### Calculated minimum direct gap, mean nearest-neighbour distance and ionisation energy for films that contain chlorine

The table lists minimum direct gap, mean nearest-neighbour distance and ionisation energy for 14 films that contain chlorine. We compute every value with PBEsol, running Quantum ESPRESSO.

| crystal | crystal structure | film | minimum direct gap (eV) | mean nearest-neighbour distance (Å) | ionisation energy (eV) |
|---|---|---|---|---|---|
| K3Se2Cl3O7(010) | – | 8 Å, Se at the surface | 2.4 | 1.822 | 5.8 |
| CuCl(110) | – | 9 Å, Cl at the surface | 1.1 | 2.247 | 5.3 |
| Cu5I2Cl3(110) | – | 9 Å, I at the surface | 0.8 | 2.308 | 4.6 |
| Hg2P3Cl(001) | C2/c | 11.2 Å | 0.4 | 2.399 | 5.2 |
| Li2Ag2BrCl3(11-20) | R3m | 9.5 Å | 2.3 | 2.414 | 6.2 |
| AgCl(10-10) | wurtzite | 3.6 Å | 1.8 | 2.456 | 5.6 |
| PbCl2(010) | Pnma | 4.5 Å | 3.2 | 2.769 | 7.2 |
| InCl(001) | – | 9 Å, In at the surface | 1.8 | 2.786 | 5.1 |
| SrCaPCl(110) | P4/mmm | 9.1 Å | 0.7 | 2.848 | 3.4 |
| CaCl2(111) | fluorite | 15.3 Å | 4.9 | 2.861 | 7.3 |
| CsSrCl3(110) | Cmcm | 16.5 Å | 4.8 | 2.927 | 6.7 |
| BaCl2(10-10) | P-62m | 13.9 Å | 4.6 | 3.044 | 6.9 |
| K5Br2Cl3(11-20) | R-3m | 9.0 Å | 4.1 | 3.060 | 5.7 |
| RbKCl2(11-20) | R-3m | 9.0 Å | 4.4 | 3.063 | 5.8 |

The table shows a clear tendency. Crystals whose minimum direct gap is larger mostly have an ionisation energy that is higher too. Take K5Br2Cl3(11-20) and Li2Ag2BrCl3(11-20). The minimum direct gap of K5Br2Cl3(11-20) is larger, 4.1 eV against 2.3 eV, but its ionisation energy, 5.7 eV, is lower than that of Li2Ag2BrCl3(11-20), 6.2 eV.